Calculations with PBE in VASP supply the outward shift of the neighbours, maximum shift of a host atom and defect formation energy of 11 point defects in crystals that contain aluminium, and the table collects the results.

```
crystal     crystal structure                                                                                               defect  mean outward shift of neighbours (Å)  max. shift of a host atom (Å)  defect formation energy (eV)
Al2Ga3InN6                 Cm                                                    Al-on-Ga antisite (site 1 of 3), cell of 24 atoms                                  -0.1                          0.058                        -1.736
AlIn3O6                    R3                                                                         Al vacancy, cell of 39 atoms                                   0.2                          0.262                        12.148
LaAlSi                 I4_1md                                                                         La vacancy, cell of 29 atoms                                  -0.1                          0.370                         4.123
AlIn4As5                  R3m                                                    As-on-In antisite (site 3 of 4), cell of 30 atoms                                   0.0                          0.036                         1.524
AlCuRu                   Fmmm                                                                  Ru-on-Al antisite, cell of 24 atoms                                   0.1                          0.693                         1.020
GaAlN2                   R-3m                                                                  Al-on-Ga antisite, cell of 28 atoms                                   0.0                          0.041                        -2.473
Li2LaAl               Heusler                                                                         La vacancy, cell of 31 atoms                                  -0.5                          0.542                         1.077
Al2AsP                   P3m1  P-on-Al antisite (next to 3 As and 1 P), +1.2% biaxial strain in the (0001) plane, cell of 36 atoms                                   0.0                          0.066                         2.626
BaHfAl4                   R3m                           Al-on-Hf antisite, +1% biaxial strain in the (111) plane, cell of 24 atoms                                   0.1                          0.417                         0.288
ScAlGa2O6                  R3                                                                  Ga-on-Al antisite, cell of 40 atoms                                   0.1                          0.075                         2.974
ScAlO3                    R3c                                                                         Al vacancy, cell of 39 atoms                                   0.2                          0.318                        11.642
```

Of all the crystals in the table, the Ru-on-Al antisite in AlCuRu has the largest maximum shift of a host atom, at 0.693 Å, whereas the As-on-In antisite in AlIn4As5 has the smallest maximum shift of a host atom, at 0.036 Å. No clear trend emerges when the maximum shift of a host atom is set against the defect formation energy for the crystals listed here. The 3 crystals that contain gallium have a mean maximum shift of a host atom of 0.058 Å, compared with 0.338 Å for the remaining ones. All defects are taken to be neutral, and the energies are given for atoms exchanged with the pure elements.